Here we look at 14 point defects in crystals that contain tellurium. For each one, PBEsol calculations in VASP gave the maximum shift of a host atom and density of states near the Fermi level shown in the table.

```
crystal      crystal structure                                                                     defect  max. shift of a host atom (Å)  DOS within 0.4 eV of the Fermi level (states/eV per atom)
PtTe                      R-3m  Te interstitial, +1% biaxial strain in the (0001) plane, cell of 29 atoms                          2.175                                                      0.449
CuTe                         –                                        Te vacancy, sheet, cell of 31 atoms                          0.926                                                      0.388
NiPtTe2                    R3m                                               Pt vacancy, cell of 27 atoms                          0.702                                                      0.505
InTe                 rock salt                                           O interstitial, cell of 33 atoms                          0.576                                                      0.411
Sn4Te3SeS4                  Cm                                 Te vacancy (site 2 of 3), cell of 23 atoms                          0.418                                                      0.230
AuBiTe4                   P2/m                                               Au vacancy, cell of 23 atoms                          0.341                                                      0.371
SnTe2                    Fd-3m                                               Te vacancy, cell of 23 atoms                          0.299                                                      0.569
PtTe2                CdI2 type                                        Te-on-Pt antisite, cell of 27 atoms                          0.245                                                      0.431
PdTe2                CdI2 type                                        Te-on-Pd antisite, cell of 27 atoms                          0.230                                                      0.452
Mg3Cu2As2Te             P4/mmm                                 Mg vacancy (6-fold site), cell of 31 atoms                          0.142                                                      0.375
In2TeSe                   R-3m                                        Te-on-In antisite, cell of 28 atoms                          0.116                                                      0.452
GaTe                 rock salt                                               Te vacancy, cell of 31 atoms                          0.092                                                      0.402
HfSnTe2S2                 Imma                                        Sn-on-Hf antisite, cell of 24 atoms                          0.088                                                      0.337
Te                       Pm-3m                                               Te vacancy, cell of 31 atoms                          0.051                                                      0.568
```

Compare the density of states near the Fermi level and maximum shift of a host atom columns: no clear pattern links them. The Te interstitial in PtTe and the Te-on-In antisite in In2TeSe have nearly the same density of states near the Fermi level (0.449 states/eV per atom and 0.452 states/eV per atom), but their maximum shift of a host atom differs clearly: 2.175 Å against 0.116 Å.